Results for formation energy, maximum atomic spin moment and mean nearest-neighbour distance of crystals that contain aluminium

The following table gives the calculated formation energy, maximum atomic spin moment and mean nearest-neighbour distance of 8 crystals that contain aluminium. The calculations were carried out with PBEsol in the unnamed plane-wave code. The mean atomic mass is included for comparison. It is obtained from the formula rather than from the calculations.

```json
[
  {"crystal": "AlFe6Ge2 (P-62m)", "formation energy (eV/atom)": -0.0993, "max. spin moment of an atom (μB)": 2.169, "mean atomic mass (u)": 56.4, "mean nearest-neighbour distance (Å)": 2.4292},
  {"crystal": "Al2Co3Cu3 (R-3m)", "formation energy (eV/atom)": -0.1203, "max. spin moment of an atom (μB)": 1.264, "mean atomic mass (u)": 52.7, "mean nearest-neighbour distance (Å)": 2.4054},
  {"crystal": "Nb2AlCo7Mo3 (R3m)", "formation energy (eV/atom)": -0.1475, "max. spin moment of an atom (μB)": 0.606, "mean atomic mass (u)": 70.2, "mean nearest-neighbour distance (Å)": 2.4431},
  {"crystal": "Al2Co (CdI2 type)", "formation energy (eV/atom)": -0.2160, "max. spin moment of an atom (μB)": 0.440, "mean atomic mass (u)": 37.6, "mean nearest-neighbour distance (Å)": 2.4275},
  {"crystal": "MnAlFeCo (F-43m)", "formation energy (eV/atom)": -0.2558, "max. spin moment of an atom (μB)": 2.277, "mean atomic mass (u)": 49.2, "mean nearest-neighbour distance (Å)": 2.4304},
  {"crystal": "Ti4Al3Ru (Im-3m)", "formation energy (eV/atom)": -0.3588, "max. spin moment of an atom (μB)": 0.246, "mean atomic mass (u)": 46.7, "mean nearest-neighbour distance (Å)": 2.7069},
  {"crystal": "Al3CoAgPt (P4mm)", "formation energy (eV/atom)": -0.5406, "max. spin moment of an atom (μB)": 0.630, "mean atomic mass (u)": 73.8, "mean nearest-neighbour distance (Å)": 2.5701},
  {"crystal": "Ti2Al5Co2Rh5 (P4mm)", "formation energy (eV/atom)": -0.8714, "max. spin moment of an atom (μB)": 0.348, "mean atomic mass (u)": 61.6, "mean nearest-neighbour distance (Å)": 2.5428}
]
```

The mean nearest-neighbour distance tends to be smaller where the formation energy is higher. The tendency does not hold for Ti4Al3Ru and Ti2Al5Co2Rh5. Here Ti4Al3Ru has the higher formation energy (−0.3588 eV/atom, against −0.8714 eV/atom for Ti2Al5Co2Rh5), but its mean nearest-neighbour distance, 2.7069 Å, is larger than the 2.5428 Å found for Ti2Al5Co2Rh5. The values of the formation energy extend from −0.8714 eV/atom, obtained for Ti2Al5Co2Rh5, up to −0.0993 eV/atom, obtained for AlFe6Ge2.